**Calculated minimum direct gap and formation energy of crystals of space group I4/m**

For 8 crystals of space group I4/m, the table gives the minimum direct gap and formation energy. These are calculated values, obtained with PBE in CP2K 2026.2.

| crystal | minimum direct gap (eV) | formation energy (eV/atom) |
|---|---|---|
| Sr2ScSbO6 | 3.31 | −2.57 |
| Zr4HfO10 | 3.70 | −3.40 |
| Sr2ZrPbO6 | 1.96 | −2.48 |
| Sr2GaSbO6 | 1.16 | −2.07 |
| MgCd2WO6 | 1.71 | −1.82 |
| Mg2ZrHfO6 | 2.02 | −2.83 |
| Ca2TiPbO6 | 1.40 | −2.34 |
| Ca2LaTaO6 | 3.60 | −2.99 |

The minimum direct gap and the formation energy tend to move in opposite directions: crystals with a larger minimum direct gap usually have a lower formation energy. One exception: Sr2ScSbO6 has a larger minimum direct gap than Mg2ZrHfO6 (3.31 eV against 2.02 eV), while its formation energy is higher (−2.57 eV/atom against −2.83 eV/atom). Of all the crystals in the table, MgCd2WO6 has the highest formation energy, −1.82 eV/atom, and Zr4HfO10 the lowest, −3.40 eV/atom.